### On the mean nearest-neighbour distance, minimum optical phonon frequency, Young's modulus and longitudinal speed of sound of crystals with the cubic Laves structure that contain nickel

In this table you will find 7 crystals with the cubic Laves structure that contain nickel. I computed their mean nearest-neighbour distance, minimum optical phonon frequency, Young's modulus and longitudinal speed of sound with PBEsol, running VASP.

```json
[
  {"crystal": "CaNi2", "mean nearest-neighbour distance (Å)": 2.64, "min. optical phonon at Γ (cm⁻¹)": 154.3, "Young's modulus (GPa)": 123, "longitudinal speed of sound (km/s)": 5.312},
  {"crystal": "ThNi2", "mean nearest-neighbour distance (Å)": 2.70, "min. optical phonon at Γ (cm⁻¹)": 92.5, "Young's modulus (GPa)": 124, "longitudinal speed of sound (km/s)": 4.088},
  {"crystal": "YNi2", "mean nearest-neighbour distance (Å)": 2.64, "min. optical phonon at Γ (cm⁻¹)": 131.4, "Young's modulus (GPa)": 140, "longitudinal speed of sound (km/s)": 5.111},
  {"crystal": "LuNi2", "mean nearest-neighbour distance (Å)": 2.61, "min. optical phonon at Γ (cm⁻¹)": 117.7, "Young's modulus (GPa)": 158, "longitudinal speed of sound (km/s)": 4.430},
  {"crystal": "ScNi2", "mean nearest-neighbour distance (Å)": 2.55, "min. optical phonon at Γ (cm⁻¹)": 110.9, "Young's modulus (GPa)": 181, "longitudinal speed of sound (km/s)": 6.051},
  {"crystal": "HfNi2", "mean nearest-neighbour distance (Å)": 2.55, "min. optical phonon at Γ (cm⁻¹)": 88.1, "Young's modulus (GPa)": 235, "longitudinal speed of sound (km/s)": 5.069},
  {"crystal": "TiNi2", "mean nearest-neighbour distance (Å)": 2.47, "min. optical phonon at Γ (cm⁻¹)": -34.1, "Young's modulus (GPa)": 251, "longitudinal speed of sound (km/s)": 6.617}
]
```

The minimum optical phonon frequency ranges from -34.1 cm⁻¹ for TiNi2 up to 154.3 cm⁻¹ for CaNi2. If I compare two crystals from the table, the one with the higher Young's modulus more often than not has the lower minimum optical phonon frequency. Compare LuNi2 and ThNi2. The Young's modulus is 158 GPa for LuNi2 and 124 GPa for ThNi2, the minimum optical phonon frequency 117.7 cm⁻¹ and 92.5 cm⁻¹. Here the crystal with the higher Young's modulus has the higher minimum optical phonon frequency, contrary to the trend.

A word on the signs in the table: a negative frequency is my shorthand for an imaginary one, and an imaginary frequency means the structure is not stable as it stands.